Calculated lattice parameter a and density of crystals of space group Pa-3 that contain arsenic

Calculations with r2SCAN in VASP were carried out for 9 crystals of space group Pa-3 that contain arsenic, and the resulting lattice parameter a and density are collected below.

| crystal | a (Å) | density (g/cm³) |
|---|---|---|
| AlAs | 6.97 | 4.0 |
| GaAs | 6.96 | 5.7 |
| CoAs2 | 5.71 | 7.4 |
| NbAs2 | 6.36 | 6.3 |
| PdAs2 | 6.03 | 7.8 |
| InAs | 7.47 | 6.0 |
| WAs2 | 6.19 | 9.4 |
| PtAs2 | 6.01 | 10.6 |
| NiAs2 | 5.75 | 7.3 |

Of the crystals listed, InAs has the largest lattice parameter a, at 7.47 Å, and CoAs2 the smallest, at 5.71 Å. The lattice parameter a and the density tend to move in opposite directions, a larger lattice parameter a usually being accompanied by a lower density.

The tendency does not hold for WAs2 compared with NiAs2. With lattice parameter a values of 6.19 Å and 5.75 Å, their densities are 9.4 g/cm³ and 7.3 g/cm³, so the density of WAs2 is higher. PdAs2 and PtAs2 have nearly the same lattice parameter a (6.03 Å and 6.01 Å) but clearly different values of the density (7.8 g/cm³ and 10.6 g/cm³).